# Calculated effective electron mass and bulk modulus for crystals that contain tellurium

Here are calculated values for 12 crystals that contain tellurium, covering effective electron mass and bulk modulus, obtained with PBE using VASP.

```
crystal	structure	electron mass (mₑ)	bulk modulus (GPa)
FeTeS	Pmn2_1	1.391	114
Mg3Te2S	I-4m2	0.215	40
Mg3Te2Se	P6_3mc	0.198	37
MgTe	wurtzite	0.172	34
MgTe	zinc blende	0.170	34
Mg4HgTe5	Imm2	0.155	34
Zn4TeS3	Cm	0.148	59
Mg2Cd2TeSe3	Pmm2	0.128	42
Zn5TeSeS3	Imm2	0.124	61
Mg2Zn2HgTe5	R3m	0.068	37
Cd4Te2SeS	Pmm2	0.054	41
Zn4HgTe5	Imm2	0.050	42
```

The bulk modulus does not follow the effective electron mass in any clear way in this set. Splitting the table, the 7 crystals that contain magnesium come to a mean bulk modulus of 37 GPa, and the others to 63 GPa. Calculations like these do not tell us whether all of these crystals can actually be made, and some of them exist only on paper.